**Crystals that contain lutetium: minimum direct gap and formation energy**

For 7 crystals that contain lutetium we calculated the minimum direct gap and formation energy with r2SCAN, using GPAW, and the results are collected in the following table.

| crystal | structure | minimum direct gap (eV) | formation energy (eV/atom) |
|---|---|---|---|
| La2LuTaO7 | Cmmm | 3.47 | -3.5247 |
| LuScAl2O6 | Fm-3m | 2.13 | -3.2428 |
| Rb2LuTlCl6 | P4/mmm | 1.90 | -2.0305 |
| LuAl2BiO6 | Fm-3m | 3.03 | -2.7497 |
| LaLuY2O6 | Pm | 4.53 | -3.7628 |
| LaLuY2O6 | Cm | 4.67 | -3.7599 |
| La2LuY3O9 | P3m1 | 4.55 | -3.7394 |

On the whole, the minimum direct gap goes down as the formation energy goes up: where the formation energy is higher, the minimum direct gap tends to be smaller. The tendency does not hold everywhere. Compare LuAl2BiO6 and LuScAl2O6: the formation energy is -2.7497 eV/atom for LuAl2BiO6 and -3.2428 eV/atom for LuScAl2O6, while the minimum direct gap is 3.03 eV for LuAl2BiO6 and 2.13 eV for LuScAl2O6, so the minimum direct gap of LuAl2BiO6 is larger. The largest minimum direct gap belongs to LaLuY2O6 (Cm) (4.67 eV). The smallest minimum direct gap belongs to Rb2LuTlCl6 (1.90 eV).